# A worked example: minimum optical phonon frequency and shear modulus in crystals of space group P-62m

We calculated the minimum optical phonon frequency and shear modulus of 6 crystals of space group P-62m with PBE, running the calculations in VASP. The table gathers the results. The mean atomic mass was not calculated in the usual sense. You can get it from the formula alone.

| crystal | min. optical phonon at Γ (cm⁻¹) | mean atomic mass (u) | shear modulus (GPa) |
|---|---|---|---|
| Mg4PI5 | -130 | 76 | 7.76 |
| Mg4PBr5 | 46 | 53 | 10.26 |
| Mg4PCl5 | 70 | 31 | 12.38 |
| BaLiBi | 41 | 118 | 15.57 |
| ZrRuC | 127 | 68 | 122.71 |
| Ta2WN3 | 143 | 98 | 135.13 |

The highest shear modulus belongs to Ta2WN3 (135.13 GPa), the lowest to Mg4PI5 (7.76 GPa). Sort the rows by shear modulus and the minimum optical phonon frequency mostly climbs along with it, so a higher shear modulus usually means a higher minimum optical phonon frequency.

BaLiBi and Mg4PBr5 run against this tendency. BaLiBi has the higher shear modulus of the two (15.57 GPa and 10.26 GPa), while its minimum optical phonon frequency is lower (41 cm⁻¹ and 46 cm⁻¹). In Mg4PCl5 12.38 GPa, Mg4PBr5 10.26 GPa, Mg4PI5 7.76 GPa, a single element is replaced by the next one down its group each time, and the shear modulus goes down with each replacement. A negative number among the phonon frequencies is the usual way of writing an imaginary frequency. If you see one, you can conclude that the structure, as given, is not stable.